Maximum atomic spin moment, formation energy and volume per atom for a set of crystals of space group Cmce

Here we look at 12 crystals of space group Cmce. Their maximum atomic spin moment, formation energy and volume per atom were calculated in VASP with PBE, and the table below shows the results. The column with the mean atomic mass is derived from the formula and does not come from the calculations.

```
crystal     mean atomic mass (u)  max. spin moment of an atom (μB)  formation energy (eV/atom)  volume per atom (Å³)
Y2Co5Si4                    53.2                              0.00                      -0.715                  14.5
Fe2SiSn2                    75.4                              1.96                       0.089                  16.3
V2GaSn2                     81.8                              0.00                      -0.125                  17.9
GaFeSn                      81.4                              2.16                       0.119                  18.2
La2CoNi2                    90.8                              0.00                      -0.242                  19.0
La2Mn2Ni                    89.3                              2.89                       0.081                  21.2
K2GaNiAs2                   59.4                              0.00                      -0.328                  28.0
K2NiPbAs2                   82.3                              0.00                      -0.173                  28.5
BaSr2VAs3                   84.0                              1.75                      -0.899                  30.5
Ba3CrAs3                    98.4                              2.90                      -0.864                  32.9
Ba3CrSb2As                 111.8                              3.03                      -0.792                  37.0
Ba3FeSb3                   119.0                              2.96                      -0.771                  38.3
```

As for the formation energy, the two ends of the range are marked by GaFeSn with 0.119 eV/atom and by BaSr2VAs3 with -0.899 eV/atom. As a rule, though not without exceptions, the crystals whose formation energy is higher are those whose volume per atom is smaller. Contrary to this tendency, La2Mn2Ni has a higher formation energy than Y2Co5Si4 (0.081 eV/atom against -0.715 eV/atom), while its volume per atom is larger (21.2 Å³ against 14.5 Å³).